# A table of crystals of space group Cm with their density and volume per atom

Below are 9 crystals of space group Cm. Their density and volume per atom come from PBEsol calculations carried out in CP2K 2026.2.

```
crystal	density (g/cm³)	volume per atom (Å³)
SiPb2C	7.9	23.866
Cd2Hg2SeS3	6.3	26.480
Ge2SnTe3	6.2	28.904
In3SbAsP	5.3	29.833
Si5Sn2C3	4.2	16.304
SiGe	3.8	21.908
Al2Ga3InP6	3.7	21.341
Si9Ge2Sn	3.3	21.939
KPH2SO3	2.2	14.206
```

Among these crystals, KPH2SO3 has the lowest density, 2.2 g/cm³, while that of SiPb2C is highest, 7.9 g/cm³. The volume per atom and the density tend to rise together: a larger volume per atom usually means a higher density. In3SbAsP and SiPb2C go against this tendency: In3SbAsP has the larger volume per atom (29.833 Å³ against 23.866 Å³), yet its density, 5.3 g/cm³, is lower than that of SiPb2C, 7.9 g/cm³. Si9Ge2Sn and Si5Sn2C3 also do not follow the rule. Judged by volume per atom, Si9Ge2Sn ranks above Si5Sn2C3 (21.939 Å³ against 16.304 Å³), whereas its density is lower than that of Si5Sn2C3, at 3.3 g/cm³ compared with 4.2 g/cm³. Mean atomic mass in u, divided by volume per atom in Å³ and multiplied by 1.6605, gives the density in g/cm³. Averaged over the 3 crystals that contain phosphorus, the density is 3.7 g/cm³. For the remaining crystals the mean is 5.3 g/cm³.